### Table of outward shift of the neighbours, maximum gap near the Fermi level and maximum shift of a host atom for point defects in crystals that contain arsenic

The table covers 7 point defects in crystals that contain arsenic. For each one it lists the outward shift of the neighbours, maximum gap near the Fermi level and maximum shift of a host atom, as calculated in VASP 6.6.1 with r2SCAN.

| crystal | crystal structure | defect | mean outward shift of neighbours (Å) | max. gap near the Fermi level (eV) | max. shift of a host atom (Å) |
|---|---|---|---|---|---|
| AlAs | zinc blende | Al-on-As antisite, cell of 54 atoms | 0.10 | 0.6 | 0.1 |
| AlGaAsP | P3m1 | P-on-As antisite, cell of 36 atoms | -0.06 | 1.5 | 0.1 |
| AlIn5As2P4 | P3m1 | P-on-As antisite (next to 4 In), cell of 36 atoms | -0.06 | 1.0 | 0.1 |
| BaSrCd4As4 | P-3m1 | Ba-on-Cd antisite (site 1 of 2), cell of 30 atoms | 0.23 | 0.8 | 0.3 |
| Al4SbAs2P | Pmm2 | P-on-Al antisite (next to 2 As, 1 P and 1 Sb), cell of 32 atoms | 0.06 | 0.3 | 0.1 |
| SrCaAsI | Pmm2 | Ca vacancy, cell of 31 atoms | 2.50 | 1.1 | 2.5 |
| AlGa4As5 | R3m | Ga-on-Al antisite, cell of 40 atoms | 0.00 | 1.1 | 0.0 |

In most cases, going to a crystal with a larger maximum shift of a host atom also brings a larger outward shift of the neighbours. The P-on-As antisite in AlGaAsP and the Ga-on-Al antisite in AlGa4As5 run against this: the P-on-As antisite in AlGaAsP has the larger maximum shift of a host atom (0.1 Å against 0.0 Å), yet its outward shift of the neighbours is smaller (-0.06 Å against 0.00 Å).